The table lists minimum direct gaps for 10 crystals that contain yttrium, calculated with WC in FLEUR MaX-R8.1. All structures were relaxed with PBEsol before these calculations. Mean atomic masses come from the chemical formulas, not from the calculations.

```
crystal	structure	mean atomic mass (u)	minimum direct gap (eV)
YSc3GaN5	R3m	36.4	1.16
YSc3Al3N7	R3m	28.8	1.25
LaYGa2O6	I-42m	46.3	3.66
LuYAl2O6	R32	41.4	5.35
Y2ScAlGaN5	Cm	39.0	1.38
La2YAlO6	Amm2	49.0	3.06
YSc3Ga3N7	R3m	37.9	1.26
La2LuYO6	Pm	63.8	3.69
YAl2N3	Immm	30.8	2.00
YSc3In3N7	R3m	47.6	1.53
```

At the top in minimum direct gap stands LuYAl2O6 with 5.35 eV, at the bottom YSc3GaN5 with 1.16 eV. A higher mean atomic mass mostly goes with a larger minimum direct gap. Compare La2YAlO6 with LuYAl2O6: the mean atomic mass of La2YAlO6 is higher at 49.0 u (against 41.4 u), but its minimum direct gap of 3.06 eV is smaller than the 5.35 eV of LuYAl2O6. Crystals that contain oxygen (4 in the table) average 3.94 eV in minimum direct gap, against 1.43 eV for the others.